# Mean nearest-neighbour distance, formation energy and density calculated for crystals that contain silicon

Calculated values of the mean nearest-neighbour distance, formation energy and density for 14 crystals that contain silicon are summarized below. The calculations used SevenNet-l3i5 as implemented in SevenNet.

| crystal | structure | mean nearest-neighbour distance (Å) | formation energy (eV/atom) | density (g/cm³) |
|---|---|---|---|---|
| TiSiO4 | F-43m | 1.6636 | -2.905 | 1.845 |
| Al2SiO5 | P-1 | 1.7326 | -2.927 | 3.549 |
| ZnSiAsP | R3m | 2.3415 | -0.019 | 3.957 |
| CoNi3Si8 | I4/mmm | 2.3294 | -0.398 | 4.837 |
| Cd2Si2SbAs3 | C2 | 2.4891 | -0.070 | 4.948 |
| CoPdRu2Si8 | R3m | 2.3773 | -0.385 | 5.604 |
| TiTaSi3Ge | C2 | 2.5808 | -0.468 | 7.174 |
| HfTiNiSi2 | I-4m2 | 2.4919 | -0.677 | 7.496 |
| ZrHfCo2Ni2Si4 | C2/m | 2.3742 | -0.802 | 7.534 |
| PdRuSi2 | Pmc2_1 | 2.4275 | -0.607 | 7.590 |
| NbWMo2Si4Ge4 | P1 | 2.6585 | -0.276 | 8.188 |
| Hf2V2SiGe | P4mm | 2.6194 | -0.689 | 9.474 |
| Pt2SiGe3 | Pn-3m | 2.5791 | -0.346 | 9.998 |
| IrSi | Pnma | 2.4348 | -0.697 | 12.774 |

In general, the mean nearest-neighbour distance is larger where the density is higher, with some exceptions. Compared with Cd2Si2SbAs3, ZrHfCo2Ni2Si4 has a higher density (7.534 g/cm³ versus 4.948 g/cm³) but a mean nearest-neighbour distance that is smaller (2.3742 Å versus 2.4891 Å), contrary to the general tendency. The mean nearest-neighbour distance ranges from 1.6636 Å for TiSiO4 to 2.6585 Å for NbWMo2Si4Ge4.

The calculations say nothing about whether all of these crystals can be made, and several of them exist so far only on paper.